### Calculated mean nearest-neighbour distance and density across crystals of space group R3m

Using PET-OMAD-S in UPET 0.3.1, we calculated the mean nearest-neighbour distance and density of 11 crystals of space group R3m, and the results are listed below. The mean atomic mass is not a calculated result. It follows directly from the formula.

```
crystal,mean atomic mass (u),mean nearest-neighbour distance (Å),density (g/cm³)
KClO3,24.5,1.764,2.4
NaIO3,39.6,1.997,4.0
Sc2GaInN4,41.3,2.042,5.0
Si4C,24.9,2.090,2.6
CsIO3,61.6,2.131,5.2
AlBSbP,47.6,2.140,4.1
Si7C,26.1,2.176,2.5
AlGa2InP4,50.6,2.377,3.9
Al2BiSb,96.2,2.689,5.2
BiAs,142.0,2.822,8.6
Pb4Te3Se,161.3,2.975,6.4
```

On the whole, mean atomic mass and density go together here: where the mean atomic mass is higher, the density is usually higher too. Exceptions exist. Take AlGa2InP4: its mean atomic mass, 50.6 u, is higher than that of Sc2GaInN4, 41.3 u. Yet its density, 3.9 g/cm³, is lower than that of Sc2GaInN4, 5.0 g/cm³. AlGa2InP4 is the less dense of the two even though its atoms are heavier. The reason is space: each atom takes up 21.475 Å³, against 13.796 Å³ in Sc2GaInN4. Since density is mean atomic mass over volume per atom, the extra room more than cancels the extra mass. Of all entries, BiAs has the highest density at 8.6 g/cm³, and KClO3 has the lowest density at 2.4 g/cm³.